Comparing crystals of two elements by formation energy, c-axis product of resistivity and mean free path, phonon-limited resistivity at 300 K and basal-plane Drude plasma energy

Here we collect 18 crystals of two elements and their formation energy, c-axis product of resistivity and mean free path, phonon-limited resistivity at 300 K and basal-plane Drude plasma energy. Every value was calculated with PBEsol, using the unnamed code.

```
crystal,structure,formation energy (eV/atom),c-axis product of resistivity and mean free path (×10⁻¹⁶ Ω m²),resistivity from phonons at 300 K (μΩ cm),basal-plane Drude plasma energy (eV)
Sc2In,P6_3/mmc,-0.425,8.316,66,2.301
AlRu5,P-62m,-0.036,8.420,55,4.362
Ti2Mo,P-3m1,-0.095,5.027,40,3.908
ZrAs,NiAs type,-1.142,10.636,37,3.443
Hf2Au,I4/mmm,-0.450,21.745,27,3.863
PdTe,NiAs type,-0.377,6.761,22,5.408
Hf3C2,R-3m,-0.840,28.413,19,3.724
MoN,WC type,-0.506,4.567,18,7.332
CaPt5,P6/mmm,-0.501,8.535,18,4.658
Ti3C2,R-3m,-0.809,26.597,17,3.441
Al3Os2,I4/mmm,-0.459,37.163,14,5.097
In2Pt,I4/mcm,-0.413,13.656,12,6.938
CuRu5,P-6m2,0.090,10.492,11,7.460
In2Ag,P4/mmm,-0.029,12.411,10,7.631
AlAu5,P-62m,-0.173,8.072,10,6.835
RhRu,WC type,0.027,5.135,9,7.881
Al3Ag,I4/mmm,0.009,7.278,6,10.315
InCu5,R32,0.029,7.446,4,7.547
```

In terms of phonon-limited resistivity at 300 K, InCu5 sits at the low end with 4 μΩ cm and Sc2In at the high end with 66 μΩ cm. On the whole, the basal-plane Drude plasma energy and the phonon-limited resistivity at 300 K move in opposite directions: a higher basal-plane Drude plasma energy tends to come with a lower phonon-limited resistivity at 300 K. The trend breaks for AlRu5 and Ti3C2. AlRu5 has a basal-plane Drude plasma energy of 4.362 eV and Ti3C2 one of 3.441 eV, yet the phonon-limited resistivity at 300 K is 55 μΩ cm for AlRu5 and 17 μΩ cm for Ti3C2, so higher for AlRu5.